The following table summarises the substitution energy and gap between filled and empty levels of 12 manganese-doped crystals that contain oxygen, each calculated with r2SCAN as implemented in VASP.

| crystal | crystal structure | defect | substitution energy (eV) | gap between filled and empty levels (eV) |
|---|---|---|---|---|
| HfSiO4 | I4_1/amd | Mn-doped, cell of 36 atoms | 9.44 | 0.000 |
| PbTiO3 | P4mm | Mn-doped, cell of 40 atoms | 4.58 | 1.498 |
| SrTiO3 | cubic perovskite | Mn-doped, cell of 40 atoms | 4.21 | 1.793 |
| Al2O3 | R-3c | Mn-doped, cell of 40 atoms | 3.83 | 0.795 |
| Li6BrClO2 | P4/mmm | Mn-doped, cell of 30 atoms | 2.92 | 1.002 |
| MgGeO3 | R-3 | Mn-doped, cell of 40 atoms | 2.42 | 2.281 |
| Na2MoO4 | spinel | Mn-doped, cell of 28 atoms | 2.18 | 0.000 |
| Cr2O3 | R-3c | Mn-doped, cell of 40 atoms | 1.21 | 0.000 |
| Mg2Zn3O5 | Imm2 | Mn-doped, cell of 30 atoms | -0.44 | 0.997 |
| FeBO3 | R-3c | Mn-doped, cell of 40 atoms | -0.92 | 0.000 |
| Li4Co3OF8 | Cm | Mn-doped, cell of 48 atoms | -1.11 | 0.049 |
| Cr2CoO4 | spinel | Mn-doped, cell of 28 atoms | -1.51 | 1.616 |

The substitution energy is highest for Mn-doped HfSiO4 (9.44 eV) and lowest for Mn-doped Cr2CoO4 (-1.51 eV). The gap between filled and empty levels does not follow the substitution energy in any obvious way here. All defects are treated as neutral. Their energies are given for atoms exchanged with the pure elements.